Using VASP with PBEsol, the Young's modulus and minimum optical phonon frequency were calculated for each of 8 crystals of space group Fm-3m, and the table records the results.

| crystal | Young's modulus (GPa) | min. optical phonon at Γ (cm⁻¹) |
|---|---|---|
| Sr2YFeO6 | 162.1 | −131.3 |
| Cs2ScAgF6 | 37.5 | 66.3 |
| CsLaTa2O6 | 235.5 | −50.1 |
| In2SiF6 | 11.6 | 44.5 |
| Tl2SiF6 | 17.2 | 43.8 |
| NaCeTi2O6 | 268.4 | −209.6 |
| Sr2TiPbO6 | 190.3 | −173.0 |
| Tl2WCl6 | 23.3 | 22.9 |

Reading down the column, we found the highest minimum optical phonon frequency for Cs2ScAgF6 (66.3 cm⁻¹) and the lowest minimum optical phonon frequency for NaCeTi2O6 (−209.6 cm⁻¹). As a rule, though not without exceptions, the crystals with the higher minimum optical phonon frequency were those with the lower Young's modulus.

For Cs2ScAgF6 compared with Tl2SiF6, the tendency was reversed. The minimum optical phonon frequency was 66.3 cm⁻¹ against 43.8 cm⁻¹, while the Young's modulus was 37.5 GPa against 17.2 GPa, so Cs2ScAgF6 had the higher minimum optical phonon frequency and still the higher Young's modulus. For the 4 entries that contain oxygen, the mean minimum optical phonon frequency came to −141.0 cm⁻¹, whereas the other entries gave 44.4 cm⁻¹.

We read each negative entry in the phonon table as an imaginary frequency. Such a frequency meant that the structure, as it was built, was not stable.